Here we collect 12 crystals of space group Fmm2 and list their longitudinal speed of sound, Young's modulus, band gap and transverse speed of sound. All values were calculated with r2SCAN, using the unnamed code.

\begin{tabular}{lrrrr}
\hline
crystal & longitudinal speed of sound (km/s) & Young's modulus (GPa) & band gap (eV) & transverse speed of sound (km/s) \\
\hline
Sc2Ag2TeSe3 & 3.522 & 23 & 1.6 & 1.3 \\
Ga2Ag2TeSe3 & 3.670 & 47 & 0.1 & 1.8 \\
GaIn3Sb2As2 & 3.988 & 70 & 0.0 & 2.2 \\
ZnCu2PbSe2S2 & 4.032 & 61 & 0.0 & 2.0 \\
BaCuGe3 & 4.289 & 102 & 0.0 & 2.5 \\
TiZnCu2Se2S2 & 4.718 & 59 & 0.6 & 2.1 \\
AlGaIn2As2P2 & 5.170 & 99 & 1.2 & 2.9 \\
Al2Ga2As3P & 5.811 & 120 & 1.6 & 3.4 \\
Si9GeSn2 & 6.348 & 109 & 0.4 & 3.6 \\
Al2Ga2AsP3 & 6.584 & 130 & 1.7 & 3.8 \\
Si9Ge2Sn & 6.682 & 116 & 0.4 & 3.8 \\
Si3Ge & 7.077 & 124 & 0.3 & 4.1 \\
\hline
\end{tabular}

As a rule, the crystals with a higher Young's modulus also have a higher transverse speed of sound, though the rule is not strict. A counterexample is ZnCu2PbSe2S2, which has a higher Young's modulus than TiZnCu2Se2S2 (61 GPa against 59 GPa) and still a transverse speed of sound that is lower (2.0 km/s against 2.1 km/s). The Young's modulus runs from 23 GPa for Sc2Ag2TeSe3 up to 130 GPa for Al2Ga2AsP3.